Crystals that contain selenium: calculated densities of states near the Fermi level

The following table gives calculated densities of states near the Fermi level for 21 crystals that contain selenium. The calculations used r2SCAN and were carried out in VASP. The structures used here were first relaxed with r2SCAN+D3(BJ). The tabulated values were then calculated on those fixed structures. Unlike the other columns, the mean atomic mass needs no calculation, since the formula alone determines it.

```
crystal      structure  DOS within 0.2 eV of the Fermi level (states/eV per atom)  mean atomic mass (u)
TiSeS             P3m1                                                       0.17                    53
V2Se            P4/nmm                                                       0.77                    60
NbSn2SeS5         P3m1                                                       0.28                    63
VSnSe2S2            Pm                                                       0.39                    65
TiSe2             R-3m                                                       0.22                    69
TiSnSe3S            Pm                                                       0.22                    73
Nb2TeSe2S         P3m1                                                       0.97                    84
NbSnSe4           C2/m                                                       0.41                    88
In2Se3             R3m                                                       0.59                    93
ReWSe2S2          P3m1                                                       0.61                    99
ReMoSe4             Cm                                                       0.45                   100
HfWSe3S           P3m1                                                       0.21                   105
TaWSe3S           P3m1                                                       0.44                   106
TiPtTe2Se2          Cm                                                       0.19                   109
HfTaSe4          P-3m1                                                       0.39                   113
ZrHf2Te2Se4       P3m1                                                       0.18                   113
ZrHfTe2Se2        P2/m                                                       0.08                   114
TaPtSe4           P2/m                                                       0.51                   115
PtSe2        CdI2 type                                                       0.16                   118
ReTeSe          P6_3mc                                                       0.86                   131
PtTeSe          P6_3mc                                                       0.55                   134
```

There is no clear connection here between density of states near the Fermi level and mean atomic mass. The 3 crystals that contain rhenium have a mean density of states near the Fermi level of 0.64 states/eV per atom. The others average 0.37 states/eV per atom.